Calculated density of states near the Fermi level and Fermi velocity, crystals of space group P4/mmm

The table below lists the density of states near the Fermi level and Fermi velocity of 16 crystals of space group P4/mmm, all calculated with LDA in FLEUR MaX-R8.1. Structures used here came from an earlier relaxation with PBEsol.

```
crystal  DOS within 0.2 eV of the Fermi level (states/eV per atom)  mean Fermi velocity (×10⁵ m/s)
ZrVC2                                                         0.47                            4.00
BaSrPCl                                                       0.15                            2.78
TaCo2Ru                                                       1.04                            3.25
TaVC2                                                         0.49                            5.27
HfNbC2                                                        0.30                            7.03
Ta2RuW                                                        0.44                            3.81
ZrHfSiC                                                       0.18                            4.28
ZrTaC2                                                        0.29                            7.35
NbRh                                                          0.81                            6.16
AlCu                                                          0.30                            9.30
HfTiN2                                                        0.39                            7.61
ZrNbC2                                                        0.31                            6.66
Ti2MnFe                                                       0.76                            3.56
LaNbC2                                                        0.23                            4.44
Cu2PtW                                                        1.19                            2.79
NbRu                                                          1.17                            4.56
```

The highest Fermi velocity in the table was found for AlCu, at 9.30 ×10⁵ m/s. The lowest Fermi velocity was that of BaSrPCl, at 2.78 ×10⁵ m/s. The density of states near the Fermi level and the Fermi velocity did not follow each other in any clear way here. Down the group, step by step, the Fermi velocity went up without exception: ZrVC2 4.00 ×10⁵ m/s, ZrNbC2 6.66 ×10⁵ m/s, ZrTaC2 7.35 ×10⁵ m/s.